## Films that contain oxygen: calculated net spin moment per atom and band gap

For each of 10 films that contain oxygen, we calculated the net spin moment per atom and band gap with r2SCAN, using VASP 6.6.1. The atomic positions and cell shapes had already been relaxed with PBE, not with the method used for these calculations.

| crystal | crystal structure | film | net moment per atom (μB) | band gap (eV) |
|---|---|---|---|---|
| YCrO3(100) | Pnma | 11.2 Å | 0.60 | 1.344 |
| V2Mn2O7(110) | C2/m | 10.2 Å | 0.91 | 1.111 |
| Sr3Mn2O5(001) | – | 13 Å, Mn at the surface | 1.00 | 1.060 |
| BaFe2P2O8(100) | P-1 | 8.1 Å | 0.62 | 0.688 |
| CaMnO3(100) | Pnma | 10.7 Å | 0.60 | 0.595 |
| HfVO4(110) | I4_1md | 4.7 Å | 0.17 | 0.301 |
| NbVO4(100) | I-4m2 | 7.8 Å | 0.33 | 0.172 |
| Sr2MnO4(001) | I4/mmm | 6.3 Å | 0.43 | 0.000 |
| PrH3O3(0001) | P6_3/m | 3.7 Å | 0.29 | 0.000 |
| TiWO4(100) | Imm2 | 8.0 Å | 0.33 | 0.000 |

At the two ends of the net spin moment per atom range stand Sr3Mn2O5(001), at the top with 1.00 μB, and HfVO4(110), at the bottom with 0.17 μB. In this set, a larger band gap generally comes with a larger net spin moment per atom, although the relation is not strict. Compare HfVO4(110) and Sr2MnO4(001). The band gap of HfVO4(110) (0.301 eV) is larger than that of Sr2MnO4(001) (0.000 eV), but the net spin moment per atom of HfVO4(110) (0.17 μB) is smaller than that of Sr2MnO4(001) (0.43 μB). Mean net spin moment per atom: 0.73 μB for the 4 crystals that contain manganese, 0.39 μB for all others.